The table below lists the densities of 10 crystals of space group P-62m, which we calculate with PBE in VASP. Unlike the other values, the mean atomic mass follows directly from the formula.

| crystal | density (g/cm³) | mean atomic mass (u) |
|---|---|---|
| MgTe5 | 6.0 | 110 |
| AlP5 | 1.6 | 30 |
| Zn2S | 5.1 | 54 |
| MoTe5 | 6.2 | 122 |
| LiTa2O5 | 6.6 | 56 |
| Ru2Mo | 11.4 | 99 |
| Co5Ru | 9.7 | 66 |
| TaRu5 | 13.1 | 114 |
| Si3C2 | 3.3 | 22 |
| TiH5 | 2.8 | 9 |

- TaRu5 shows the highest density in the table, at 13.1 g/cm³, while AlP5 has the lowest, at 1.6 g/cm³.
- Crystals with a higher mean atomic mass mostly have a higher density as well.
- The tendency does not hold for MoTe5 and Ru2Mo. With 122 u against 99 u, MoTe5 has the higher mean atomic mass, yet its density (6.2 g/cm³) is lower than that of Ru2Mo (11.4 g/cm³).
- With a volume per atom of 32.93 Å³ against 14.44 Å³, MoTe5 spreads its mass over more space than Ru2Mo does. That is why it is less dense even with the heavier atoms.
- A mean density of 11.4 g/cm³ holds for the 3 crystals that contain ruthenium, against 4.5 g/cm³ for the remaining ones.